Calculated effective hole mass and volume per atom of crystals of three elements

The table below gives calculated values of the effective hole mass and volume per atom for 14 crystals of three elements. All calculations used r2SCAN as implemented in VASP 6.6.1.

```
crystal	structure	hole mass (mₑ)	volume per atom (Å³)
ScInO3	C2/m	2.73	12.7
Ca3Mn2O8	R-3m	2.09	12.4
LaNbO4	Cmmm	1.32	14.8
Si3GeO8	C2/m	1.26	8.2
Na2HgI4	I-4	1.00	43.9
Al2BN3	P6_3mc	0.83	9.0
CsTlBr3	Fm-3m	0.54	40.0
BeGeN2	I-42d	0.52	9.2
VGaC2	P6_3mc	0.47	12.1
ZrGe5N8	R-3m	0.45	10.7
Ge5SnC6	Cm	0.35	12.6
MgCd2Se3	I-4m2	0.35	28.0
NaBiSe2	P3m1	0.29	33.4
In3As2P	Cmc2_1	0.10	27.5
```

At 43.9 Å³, the volume per atom of Na2HgI4 is the largest in the table. That of Si3GeO8, 8.2 Å³, is the smallest. No clear relation between effective hole mass and volume per atom is apparent in this table. A mean volume per atom of 10.2 Å³ is found for the 4 crystals that contain germanium, and one of 23.4 Å³ for all others.